### Results for crystals of space group Fm-3m that contain oxygen: density and mean nearest-neighbour distance

For 14 crystals of space group Fm-3m that contain oxygen, the density and mean nearest-neighbour distance were computed at the SevenNet-l3i5 level with SevenNet 0.13.0. The table gives the results. The mean atomic mass is not a result of the calculations. It follows directly from the formula.

```
crystal    density (g/cm³)  mean atomic mass (u)  mean nearest-neighbour distance (Å)
TiSnPb2O6              8.4                    68                                 2.17
TiMoPb2O6              8.3                    65                                 2.16
Ba2PrSbO6              6.4                    63                                 2.26
NbAlPb2O6              8.4                    63                                 2.13
Ba2TaFeO6              7.3                    61                                 2.20
SrCaHf2O6              6.9                    58                                 2.23
Ba2ZrRuO6              6.5                    56                                 2.22
Ba2CaMoO6              5.5                    51                                 2.20
Zn6WO8                 7.0                    47                                 2.14
NaTi2BiO6              6.0                    42                                 2.11
Sr2MgTeO6              5.5                    42                                 2.13
Ca2AlBiO6              5.5                    41                                 2.10
Y2AlFeO6               5.5                    36                                 2.02
Mg2NbAlO6              3.9                    26                                 2.04
```

The table shows a tendency for the mean nearest-neighbour distance to rise along with the mean atomic mass. An exception appears between NbAlPb2O6 (mean atomic mass 63 u, mean nearest-neighbour distance 2.13 Å) and Ba2CaMoO6 (mean atomic mass 51 u, mean nearest-neighbour distance 2.20 Å). The mean atomic mass is higher for NbAlPb2O6, but its mean nearest-neighbour distance is smaller. The mean nearest-neighbour distance is largest for Ba2PrSbO6 at 2.26 Å and smallest for Y2AlFeO6 at 2.02 Å.